**Change in volume per atom and gap between filled and empty levels for a set of antimony-doped crystals that contain phosphorus**

Below you will find 15 antimony-doped crystals that contain phosphorus with their change in volume per atom and gap between filled and empty levels, all of them computed with PBE in VASP 6.6.1.

```
crystal,crystal structure,defect,change in volume (%),gap between filled and empty levels (eV)
Ga3In3As2P4,P3m1,"Sb-doped, cell of 36 atoms",1.4,0.000
MgGeP2,I-42d,"Sb-doped, cell of 32 atoms",1.9,0.000
In4AsP3,R3m,"Sb-doped, cell of 32 atoms",1.5,0.000
Al3GaP2N2,Pm,"Sb-doped, cell of 32 atoms",2.4,0.207
Al3Ga3As2P4,Pmm2,"Sb-doped, cell of 24 atoms",2.1,1.100
Na3PSe4,P-42_1c,"Sb-doped, cell of 32 atoms",2.2,0.977
Ga5AsP4,I-4,"Sb-doped, cell of 40 atoms",1.2,1.194
Al2In3P5,R3m,"Sb-doped, cell of 30 atoms",2.3,0.739
Na3P,P6_3/mmc,"Sb-doped, cell of 24 atoms",4.4,0.371
Al3InAs3P,R3m,"Sb-doped, cell of 48 atoms",1.1,0.885
GaInAsP,Pm,"Sb-doped, cell of 24 atoms",2.1,0.000
AlGa4As4P,R3m,"Sb-doped, cell of 30 atoms",1.7,0.319
InP,zinc blende,"Sb-doped, cell of 32 atoms",1.7,0.323
GaP,zinc blende,"Sb-doped, cell of 32 atoms",2.4,1.245
Ga3InP4,R3m,"Sb-doped, cell of 32 atoms",2.4,0.629
```

I don't see a clear connection between the change in volume per atom and the gap between filled and empty levels in these results.